Results for crystals of space group Cmmm: minimum optical phonon frequency and maximum zone-centre phonon frequency without LO shift

We ran GFN1-xTB calculations in tblite for 9 crystals of space group Cmmm. The table gives the resulting minimum optical phonon frequency and maximum zone-centre phonon frequency without LO shift for each of them.

```
crystal,min. optical phonon at Γ (cm⁻¹),"max. phonon at Γ, no LO shift (cm⁻¹)"
NbRu3O8,-118.4,617.33
TiNbS4,-27.2,358.71
TiMoS4,33.1,354.86
TaW7,41.5,257.97
Ru3PbO8,105.5,525.45
Ti8CN7,117.0,554.42
V4C3,150.2,535.95
V4C3O,153.3,511.83
ScTi3C4,187.1,596.44
```

In this table, the maximum zone-centre phonon frequency without LO shift and the minimum optical phonon frequency show no clear relation. Among the entries, 4 crystals contain carbon. Their minimum optical phonon frequency averages 151.9 cm⁻¹, and that of the other crystals 6.9 cm⁻¹. The table follows the usual convention of printing imaginary phonon frequencies as negative numbers. Any such value means that this form of the structure is not stable.